**Computed surface energy and work function for films that contain silver**

Using PySCF, the surface energy and work function of 7 films that contain silver were calculated with PBE. The results are tabulated below.

| crystal | crystal structure | film | surface energy (J/m²) | work function (eV) |
|---|---|---|---|---|
| Al3Ag(100) | C2/m | 4.8 Å | 0.74 | 4.29 |
| InAgAu3(11-20) | P3m1 | 6.9 Å | 0.62 | 4.57 |
| TaAg3(111) | Cu3Au type | 4.8 Å | 0.80 | 4.23 |
| Ag3Au(111) | Cu3Au type | 7.2 Å | 0.76 | 4.69 |
| AgTe2Se(100) | I4/mmm | 11.7 Å | 0.27 | 5.27 |
| AgBiS(010) | Pnma | 8.8 Å | 0.29 | 4.50 |
| AlAg(11-20) | R-3m | 5.9 Å | 0.80 | 4.04 |

Crystals with a higher surface energy mostly have a smaller work function. Not all crystals follow this pattern. For Ag3Au(111), the surface energy is 0.76 J/m² and thus higher than the 0.29 J/m² of AgBiS(010), while the work function of Ag3Au(111) (4.69 eV) is larger than that of AgBiS(010) (4.50 eV).